Films that contain selenium compared by ionisation energy, surface energy and band gap

The table below lists the ionisation energy, surface energy and band gap of 17 films that contain selenium. All values were calculated with PBE in VASP.

| crystal | crystal structure | film | ionisation energy (eV) | surface energy (J/m²) | band gap (eV) |
|---|---|---|---|---|---|
| Cd5Te2Se3(100) | Imm2 | 6.8 Å | 5.5 | 0.25 | 1.46 |
| SnSe(001) | rock salt | 6.0 Å | 4.2 | 0.08 | 0.74 |
| Mg3HgSeS3(11-20) | P3m1 | 8.3 Å | 6.1 | 0.39 | 2.03 |
| Zn2TeSe(11-20) | P3m1 | 4.2 Å | 5.8 | 0.16 | 2.65 |
| Mg4Te3Se(11-20) | P3m1 | 6.8 Å | 5.8 | 0.31 | 2.57 |
| ZnCdSe2(11-20) | R3m | 12.6 Å | 5.7 | 0.24 | 1.31 |
| Cd2Hg2SeS3(11-20) | P3m1 | 10.7 Å | 5.6 | 0.19 | 1.25 |
| Pb3Se2S(11-20) | P-3m1 | 4.3 Å | 4.8 | 0.18 | 1.64 |
| MgZn3Se2S2(11-20) | P3m1 | 8.0 Å | 6.0 | 0.31 | 2.33 |
| GaCuTeSe(010) | Cc | 8.3 Å | 5.0 | 0.29 | 1.00 |
| Pb6Se5S(010) | C2/m | 19.7 Å | 4.5 | 0.33 | 0.35 |
| Cd4Te3Se(11-20) | R3m | 11.5 Å | 5.4 | 0.20 | 1.16 |
| MgZnSe2(11-20) | R3m | 16.6 Å | 5.9 | 0.36 | 1.93 |
| Ga2Se3(010) | Cc | 12.0 Å | 5.4 | 0.30 | 1.28 |
| PbSe(001) | rock salt | 12.4 Å | 4.5 | 0.15 | 1.04 |
| Zn4CdSe5(11-20) | R3m | 4.1 Å | 5.8 | 0.21 | 2.23 |
| Sn4PbTe4Se(100) | I4mm | 9.0 Å | 4.6 | 0.17 | 0.56 |

The band gap and the ionisation energy tend to go together in this table: a larger band gap usually comes with a higher ionisation energy. Zn2TeSe(11-20) and Mg3HgSeS3(11-20) go against this trend. Zn2TeSe(11-20) has the larger band gap of the two (2.65 eV against 2.03 eV), yet its ionisation energy (5.8 eV) is lower than that of Mg3HgSeS3(11-20) (6.1 eV). The same kind of deviation appears when Pb3Se2S(11-20) is compared with Cd2Hg2SeS3(11-20). The band gap is larger for Pb3Se2S(11-20) than for Cd2Hg2SeS3(11-20), at 1.64 eV and 1.25 eV respectively, whereas the ionisation energy is lower for Pb3Se2S(11-20) than for Cd2Hg2SeS3(11-20), at 4.8 eV against 5.6 eV.